The following values are calculated, not measured: formation energy, volume per atom and density for 8 crystals that contain carbon, obtained with PET-MAD-S 1.6 in UPET 0.3.1.

| crystal | formation energy (eV/atom) | volume per atom (Å³) | density (g/cm³) |
|---|---|---|---|
| PbC5 (P3m1) | 1.422 | 9.816 | 7.5 |
| TaBiC2 (P3m1) | 0.646 | 17.901 | 9.6 |
| Ge7SnC4 (Cm) | 0.637 | 15.903 | 5.9 |
| VAlC2 (R3m) | 0.034 | 11.767 | 3.6 |
| Si3GeSnC3 (P3m1) | 0.269 | 13.973 | 4.6 |
| TiNbCN (R3m) | -1.264 | 10.508 | 6.6 |
| Ca2C (antifluorite) | 0.209 | 20.285 | 2.5 |
| BaC2 (P6/mmm) | 1.149 | 12.380 | 7.2 |

The density and the formation energy broadly rise together. Crystals with a higher density mostly also have a higher formation energy. One departure from the trend: TiNbCN has a higher density than Si3GeSnC3 (6.6 g/cm³ versus 4.6 g/cm³), while its formation energy is lower (-1.264 eV/atom versus 0.269 eV/atom). The formation energy ranges from -1.264 eV/atom for TiNbCN to 1.422 eV/atom for PbC5.